### Work function and surface energy, films that contain antimony

Work function and surface energy of 8 films that contain antimony, from PBE calculations in Quantum ESPRESSO 7.5.

```
crystal         crystal structure    film  work function (eV)  surface energy (J/m²)
CdNiSb4(001)               P2_1/c   9.9 Å               4.130                  0.270
TiSb2(101)                 I4/mcm  11.0 Å               4.233                  0.883
RuSb2(100)                   Pnnm  15.0 Å               4.543                  1.601
LaSb2(110)                   Cmce   4.5 Å               4.214                  0.399
Ni3Sb(100)                   Pmmn   6.4 Å               4.627                  1.148
LiPd2Sb(110)              Heusler   9.0 Å               4.154                  0.701
PtSb(11-20)             NiAs type   8.5 Å               4.627                  0.627
CuAuSb2(10-10)              P-3m1   3.8 Å               4.060                  0.252
```

On the whole, the larger the work function, the higher the surface energy. Against the trend, PtSb(11-20) has a larger work function than TiSb2(101), 4.627 eV against 4.233 eV, while its surface energy of 0.627 J/m² is lower than the 0.883 J/m² of TiSb2(101).